Below are 9 films with (010) faces with their work function and net spin moment per atom, as calculated in SIESTA with PBEsol. We relaxed the structures with PBE first and then ran the calculations on them.

| crystal | crystal structure | film | work function (eV) | net moment per atom (μB) |
|---|---|---|---|---|
| MnFeCo2(010) | Immm | 6.1 Å | 4.577 | 2.40 |
| FeCo(010) | P2_1/m | 16.0 Å | 4.674 | 2.23 |
| Fe3CoNi2(010) | C2/m | 3.6 Å | 4.453 | 2.00 |
| FeCoB2(010) | Pmc2_1 | 3.9 Å | 4.549 | 0.79 |
| CoNiCu(010) | Imm2 | 7.2 Å | 4.497 | 0.79 |
| VNi2(010) | Immm | 3.6 Å | 4.241 | 0.62 |
| Na2CoRuO4(010) | C2/m | 7.6 Å | 3.183 | 0.55 |
| TiV3O8(010) | Immm | 9.7 Å | 5.661 | 0.25 |
| TiVO4(010) | Cmmm | 13.1 Å | 5.321 | 0.17 |

The net spin moment per atom and the work function show no obvious trend against each other in this set.